The table below lists the calculated density of states at the Fermi level and Fermi velocity of 6 elemental crystals. All values were obtained with LDA in Quantum ESPRESSO.

```
crystal  structure  DOS at the Fermi level (states/eV per atom)  mean Fermi velocity (×10⁵ m/s)
Ti             fcc                                        1.586                            3.77
Cu        P6_3/mmc                                        0.299                            9.86
Ru             fcc                                        1.024                            7.08
Cu             fcc                                        0.289                           11.11
Ni        P6_3/mmc                                        1.770                            2.15
Ag             fcc                                        0.257                           14.35
```

Sorted by density of states at the Fermi level, the crystals fall in exactly the reverse order of their ranking by Fermi velocity, without exception.